# Summary of computed elastic constant C11, mean nearest-neighbour distance and Young's modulus for crystals of space group Fm-3m

For 9 crystals of space group Fm-3m, the elastic constant C11, mean nearest-neighbour distance and Young's modulus were calculated with PBEsol using VASP 6.6.1. The results are given in the table below. The mean atomic mass was not calculated but followed directly from the formula of each crystal.

| crystal | mean atomic mass (u) | C11 (GPa) | mean nearest-neighbour distance (Å) | Young's modulus (GPa) |
|---|---|---|---|---|
| Ca2TiMnO6 | 27.90 | 369 | 2.0251 | 281.4 |
| Mg2RuH6 | 17.30 | 157 | 1.8188 | 137.9 |
| Rb2KAlF6 | 35.10 | 91 | 2.1426 | 51.1 |
| Cs2AlAgF6 | 51.47 | 61 | 2.1493 | 34.4 |
| Cs2VPbI6 | 128.54 | 48 | 3.1064 | 26.1 |
| Cs2YAgI6 | 122.40 | 35 | 3.2040 | 21.8 |
| Tl2SnF6 | 71.27 | 29 | 2.2253 | 16.1 |
| Cs2MnF6 | 48.31 | 28 | 2.1167 | 19.1 |
| Na3Sb | 47.68 | 27 | 3.2241 | 29.7 |

When the crystals were compared pairwise, the one with the higher elastic constant C11 usually also had the higher Young's modulus. The trend was broken by Cs2YAgI6 and Na3Sb: although the elastic constant C11 was higher for Cs2YAgI6 (35 GPa) than for Na3Sb (27 GPa), the Young's modulus of Cs2YAgI6 was lower, at 21.8 GPa against 29.7 GPa. The highest Young's modulus in the set belonged to Ca2TiMnO6, at 281.4 GPa, while Tl2SnF6 had the lowest Young's modulus, at 16.1 GPa.